Using PBE in SIESTA 5.4.2, we calculated the lattice parameter a and density of 11 crystals of space group P3m1 that contain carbon, and the results are listed below. For mean atomic mass, the formula is all that is needed, so this column is not a calculated property.

```
crystal     a (Å)  mean atomic mass (u)  density (g/cm³)
NbW3CN3      2.92                 87.31             13.6
NbWCO        3.05                 76.19              9.8
TaWC         3.10                125.60             15.7
VSi5C6       3.11                 21.95              3.4
NbSi5C6      3.14                 25.45              3.7
TaSi5C6      3.15                 32.79              4.8
TaSi3C4      3.17                 39.16              5.6
Hf2TiC2N     3.21                 73.81             10.5
Zr3HfAl2C2   3.31                 66.27              6.4
TiWC2        3.54                 63.93              8.5
SiSnC        3.74                 52.94              4.6
```

On the whole, mean atomic mass and density go together here: where the mean atomic mass is higher, the density is usually higher too. Exceptions exist. Take NbWCO: its mean atomic mass, 76.19 u, is higher than that of Hf2TiC2N, 73.81 u. Yet its density, 9.8 g/cm³, is lower than that of Hf2TiC2N, 10.5 g/cm³. The lower density of NbWCO compared with Hf2TiC2N is explained by volume per atom. Its atoms occupy 12.91 Å³ each, against 11.63 Å³ in Hf2TiC2N, which more than offsets their higher mass. Density is simply mean atomic mass over volume per atom. Splitting the table, the 5 entries that contain silicon come out at a mean density of 4.4 g/cm³, compared with 10.8 g/cm³ for the remainder. These results do not show which of the crystals can be made, and some of them have only ever existed on paper.